# Densities of states near the Fermi level of crystals of space group P-6m2

The table lists densities of states near the Fermi level for 10 crystals of space group P-6m2, calculated with r2SCAN+rVV10 in VASP. All structures used here come from a prior relaxation with PBE. The column for mean atomic mass is taken from the formula, not from the calculations.

| crystal | mean atomic mass (u) | DOS within 0.2 eV of the Fermi level (states/eV per atom) |
|---|---|---|
| Ti4AlGeC2 | 39.39 | 0.375 |
| Ni2SeS | 57.10 | 0.640 |
| AlNi3Bi | 82.41 | 0.582 |
| Ta2NbN3 | 82.80 | 0.036 |
| GaNi3Bi | 90.96 | 0.587 |
| InNi3Bi | 99.98 | 0.614 |
| Ni3SnBi | 100.75 | 0.581 |
| CdNi2Au2Ge | 116.06 | 0.581 |
| Pt4Si3Sn3 | 122.07 | 0.310 |
| Pt4SiGe | 146.84 | 0.424 |

No crystal here exceeds the density of states near the Fermi level of Ni2SeS, which is 0.640 states/eV per atom, and none falls below that of Ta2NbN3, which is 0.036 states/eV per atom. In this table, the mean atomic mass and the density of states near the Fermi level are not related in any clear way. Replacing one element by its heavier group neighbours, as in AlNi3Bi 0.582 states/eV per atom, GaNi3Bi 0.587 states/eV per atom, InNi3Bi 0.614 states/eV per atom, increases the density of states near the Fermi level each time. Averaged over the 6 crystals that contain nickel, the density of states near the Fermi level is 0.597 states/eV per atom, against 0.286 states/eV per atom for the rest.